The table lists the minimum direct gap, electron affinity and ionisation energy of 7 films with (001) faces, calculated with optB88-vdW in CP2K. All values refer to crystal structures that had been relaxed with PBE in an earlier step.

| crystal | crystal structure | film | minimum direct gap (eV) | electron affinity (eV) | ionisation energy (eV) |
|---|---|---|---|---|---|
| SiGeO4(001) | P2_1 | 21.4 Å | 2.6 | 5.73 | 8.3 |
| TiGe2O6(001) | C2 | 5.9 Å | 2.8 | 5.29 | 8.1 |
| GeO2(001) | – | 9 Å, O at the surface | 0.5 | 6.77 | 7.3 |
| Si(001) | diamond | 5.5 Å, H-capped | 2.3 | 3.30 | 5.6 |
| TiWO4(001) | P2_1/c | 5.0 Å | 0.4 | 4.78 | 5.2 |
| PtBiTe(001) | P2_13 | 6.8 Å | 0.2 | 4.30 | 4.5 |
| ScN(001) | rock salt | 9.0 Å | 0.1 | 3.70 | 3.8 |

The ionisation energy ranges from 3.8 eV for ScN(001) to 8.3 eV for SiGeO4(001). Minimum direct gap and ionisation energy are positively correlated in this set: crystals whose minimum direct gap is larger mostly have a higher ionisation energy. This does not apply to every pair. TiGe2O6(001) has a larger minimum direct gap than SiGeO4(001) (2.8 eV and 2.6 eV) and nevertheless a lower ionisation energy (8.1 eV and 8.3 eV).